The maximum gap near the Fermi level and defect formation energy of 14 germanium vacancies are given below. These values come from calculations with PBEsol in Quantum ESPRESSO 7.5.

| crystal | crystal structure | defect | max. gap near the Fermi level (eV) | defect formation energy (eV) |
|---|---|---|---|---|
| Ge3Sn3N8 | Imm2 | Ge vacancy (6-fold site), cell of 27 atoms | 0.80 | 5.74 |
| MnGeO3 | R-3 | Ge vacancy, cell of 39 atoms | 0.43 | 1.93 |
| ScNbGe2O8 | I-4 | Ge vacancy (site 1 of 2), cell of 23 atoms | 2.03 | 10.94 |
| Zn2GeSnO6 | R3 | Ge vacancy, cell of 39 atoms | 1.50 | 10.68 |
| SiGe2SnO8 | Cmmm | Ge vacancy, cell of 23 atoms | 1.91 | 10.98 |
| ZrGe3O8 | Pmmm | Ge vacancy (site 3 of 3), cell of 35 atoms | 1.15 | 10.60 |
| MgGeO3 | R32 | Ge vacancy, cell of 39 atoms | 3.01 | 10.82 |
| HfGeO4 | I4_1/a | Ge vacancy, cell of 23 atoms | 3.45 | 11.26 |
| Si2GeN4 | P2_1/m | Ge vacancy, cell of 27 atoms | 2.84 | 9.48 |
| ZrGeO4 | Cmmm | Ge vacancy, cell of 23 atoms | 2.33 | 10.33 |
| GeAsSe | – | Ge vacancy (site 1 of 2), sheet, cell of 23 atoms | 0.63 | 2.17 |
| GeC | – | Ge vacancy, sheet, cell of 31 atoms | 0.88 | 9.76 |
| Mg2SiGeO6 | R3 | Ge vacancy, cell of 39 atoms | 3.78 | 10.73 |
| SiGeN2O | Cm | Ge vacancy, cell of 29 atoms | 2.70 | 10.22 |

The maximum gap near the Fermi level and the defect formation energy go roughly hand in hand here. A larger maximum gap near the Fermi level generally comes with a higher defect formation energy. An example against the trend is the Ge vacancy in Si2GeN4 compared with the Ge vacancy in Zn2GeSnO6. With 2.84 eV against 1.50 eV, the Ge vacancy in Si2GeN4 has the larger maximum gap near the Fermi level. Its defect formation energy, however, is lower: 9.48 eV against 10.68 eV. We find the same kind of exception for the Ge vacancy in Mg2SiGeO6 and the Ge vacancy in SiGe2SnO8. Here the Ge vacancy in Mg2SiGeO6 has the larger maximum gap near the Fermi level, 3.78 eV compared with 1.91 eV. Its defect formation energy should then follow the tendency. Instead, the defect formation energy of the Ge vacancy in Mg2SiGeO6 is lower, at 10.73 eV compared with 10.98 eV for the Ge vacancy in SiGe2SnO8. We now average the defect formation energy over two groups. For the 10 crystals that contain oxygen, the mean is 9.85 eV. For all others it is 6.79 eV. Of all the crystals, the Ge vacancy in HfGeO4 has the highest defect formation energy, with 11.26 eV. At the other end stands the Ge vacancy in MnGeO3, with 1.93 eV. The defects are neutral. Their energies are for atoms exchanged with the pure elements.